The table below gives the substitution energy, change in volume per atom, density of states near the Fermi level and distance to the site's neighbours for 9 point defects in crystals that contain titanium. All numbers come from PBEsol calculations run in the unnamed code.

| crystal | crystal structure | defect | substitution energy (eV) | change in volume (%) | DOS within 0.4 eV of the Fermi level (states/eV per atom) | mean distance to neighbours (Å) |
|---|---|---|---|---|---|---|
| TiC | rock salt | Hf-doped, cell of 32 atoms | 0.280 | 1.60 | 0.159 | 2.2053 |
| TiTaSi2Ge2 | C2 | Hf-doped, cell of 36 atoms | −0.401 | 0.79 | 0.293 | 2.9007 |
| NaTiO2 | R3m | Co-doped, cell of 28 atoms | 3.455 | 0.63 | 0.384 | 2.1629 |
| Ti2N | I4_1/amd | C-doped, cell of 30 atoms | 2.266 | 0.63 | 0.474 | 2.0689 |
| TiVSi4 | Amm2 | Zr-doped, cell of 36 atoms | 0.147 | 1.65 | 0.492 | 2.6948 |
| TiAg | P4/nmm | Zr-doped, cell of 32 atoms | 0.155 | 1.17 | 0.581 | 2.9017 |
| TiPtSi2 | Pm | Ag-doped, cell of 32 atoms | 1.731 | 0.56 | 0.588 | 2.7253 |
| Ti3AlC | Pm-3m | P-doped, cell of 35 atoms | 1.522 | 3.45 | 0.719 | 2.2531 |
| Ti2Cu | I4/mmm | Co-doped, cell of 27 atoms | −0.403 | −0.88 | 0.738 | 2.7363 |

When the distance to the site's neighbours is larger, the substitution energy is usually lower. Comparing Zr-doped TiAg and Co-doped Ti2Cu shows an exception. The distance to the site's neighbours is larger for Zr-doped TiAg (2.9017 Å) than for Co-doped Ti2Cu (2.7363 Å). The substitution energy, however, is higher for Zr-doped TiAg (0.155 eV) than for Co-doped Ti2Cu (−0.403 eV). Ag-doped TiPtSi2 and Co-doped Ti2Cu have nearly the same distance to the site's neighbours, 2.7253 Å and 2.7363 Å. Their substitution energy, however, is clearly different: 1.731 eV against −0.403 eV. Every defect in this list is neutral. Atoms are exchanged with the pure elements to form it, and the energies are given on that basis.